The table below lists the distance to the site's neighbours and change in volume per atom of 8 point defects in crystals that contain zinc, all calculated with PBE in GPAW 26.7.0.

| crystal | crystal structure | defect | mean distance to neighbours (Å) | change in volume (%) |
|---|---|---|---|---|
| Li2ZnCdP2 | P-4m2 | 25% Pb | 2.7913 | 16.80 |
| ZnGa2Te4 | I-4 | Pb-doped, cell of 35 atoms | 3.0016 | 2.46 |
| TiZnIr2 | Heusler | 25% W | 2.6597 | 1.24 |
| ZnCd2SeS2 | P3m1 | 12.5% As | 2.5596 | 1.06 |
| MgZnSe2 | R-3m | Ga-doped, cell of 28 atoms | 2.7048 | 0.70 |
| ZnSe | wurtzite | As-doped, +2% biaxial strain in the (0001) plane, cell of 36 atoms | 2.4413 | 0.05 |
| ZnTe | I-4m2 | 25% Cl, +1.2% biaxial strain in the (001) plane | 2.6715 | −0.09 |
| Zn4Te2SeS | Amm2 | 12.5% Cu | 2.4943 | −1.67 |

The distance to the site's neighbours and the change in volume per atom mostly rise together here, with a few crystals out of step. Take Ga-doped MgZnSe2 (distance to the site's neighbours 2.7048 Å, change in volume per atom 0.70 %) and TiZnIr2 with 25% W (distance to the site's neighbours 2.6597 Å, change in volume per atom 1.24 %). The first has the larger distance to the site's neighbours, but its change in volume per atom is smaller, which goes against the trend. Split the table in two: the 4 crystals that contain selenium average 2.5500 Å in distance to the site's neighbours, and the rest average 2.7810 Å. Of all the entries, Pb-doped ZnGa2Te4 has the largest distance to the site's neighbours, at 3.0016 Å, and As-doped ZnSe has the smallest, at 2.4413 Å.